## Data for crystals that contain potassium: transverse speed of sound, bulk modulus and mean nearest-neighbour distance

This table contains calculated transverse speed of sound, bulk modulus and mean nearest-neighbour distance for 10 crystals that contain potassium. Method: PBE. Code: Quantum ESPRESSO.

\begin{tabular}{lrrrr}
\hline
crystal & structure & transverse speed of sound (km/s) & bulk modulus (GPa) & mean nearest-neighbour distance (Å) \\
\hline
KScPBr & R3m & 2.4 & 33.99 & 2.85 \\
CsKGaAgF6 & F-43m & 1.4 & 43.31 & 2.23 \\
KBiO3 & cubic perovskite & 3.2 & 82.66 & 2.32 \\
RbKZn2F6 & Fm-3m & 2.8 & 70.11 & 2.25 \\
K2LiAlF6 & Fm-3m & 2.7 & 47.69 & 2.07 \\
K4Ag2AsP & Amm2 & 1.8 & 20.93 & 2.95 \\
K2ReBr6 & Fm-3m & 1.1 & 10.89 & 2.81 \\
RbKCa2F6 & Fm-3m & 3.0 & 47.84 & 2.43 \\
K3NaTe2 & P-4m2 & 1.5 & 14.51 & 3.45 \\
KNbO3 & R3m & 2.6 & 100.35 & 2.07 \\
\hline
\end{tabular}

KNbO3 has the highest bulk modulus in the table, 100.35 GPa. The lowest is that of K2ReBr6, 10.89 GPa. Crystals with a higher transverse speed of sound tend to have a higher bulk modulus. An exception is RbKCa2F6: its transverse speed of sound is higher than that of KNbO3 (3.0 km/s against 2.6 km/s), yet its bulk modulus is lower (47.84 GPa against 100.35 GPa).